### Electron affinity and minimum direct gap of films with (010) faces

For 12 films with (010) faces, the electron affinity and minimum direct gap were calculated with HSE06@PBE using GPAW 26.7.0. The values are given below. Structural relaxation was done separately with LDA, and the relaxed structures were used as input.

\begin{tabular}{lrrrr}
\hline
crystal & crystal structure & film & electron affinity (eV) & minimum direct gap (eV) \\
\hline
Os2P2NCl(010) & Pc & 5.6 Å & 4.6 & 1.2 \\
Ga2Te3(010) & Cc & 14.2 Å & 4.2 & 1.0 \\
GeSnTe2(010) & Cm & 6.4 Å & 4.0 & 0.8 \\
Al2Ga3P5(010) & Cm & 7.7 Å & 4.0 & 2.3 \\
AlGa4As5(010) & Cm & 8.0 Å & 3.8 & 1.9 \\
ZnCd2SeS2(010) & Cm & 8.0 Å & 3.7 & 2.8 \\
SiGeN2O(010) & Cc & 8.4 Å & 3.7 & 3.8 \\
Ga3AlAs4(010) & Cm & 7.9 Å & 3.6 & 2.3 \\
K2PtS2(010) & Immm & 10.3 Å & 3.5 & 1.9 \\
GaAl3As4(010) & Cm & 4.0 Å & 3.4 & 2.7 \\
AlIn3As4(010) & Cm & 4.2 Å & 3.4 & 2.3 \\
ZrHfO4(010) & Pc & 5.0 Å & 3.1 & 5.4 \\
\hline
\end{tabular}

In terms of electron affinity, Os2P2NCl(010) comes out on top with 4.6 eV, and ZrHfO4(010) at the bottom with 3.1 eV. A larger electron affinity mostly goes together with a smaller minimum direct gap in this table. A counterexample is given by SiGeN2O(010) and AlIn3As4(010). Although SiGeN2O(010) has the larger electron affinity (3.7 eV against 3.4 eV), a larger minimum direct gap is obtained for it (3.8 eV against 2.3 eV). The same is seen when Al2Ga3P5(010) is compared with K2PtS2(010). Although the electron affinity of Al2Ga3P5(010) is larger (4.0 eV vs. 3.5 eV), the minimum direct gap of Al2Ga3P5(010) is larger, at 2.3 eV compared with 1.9 eV for K2PtS2(010).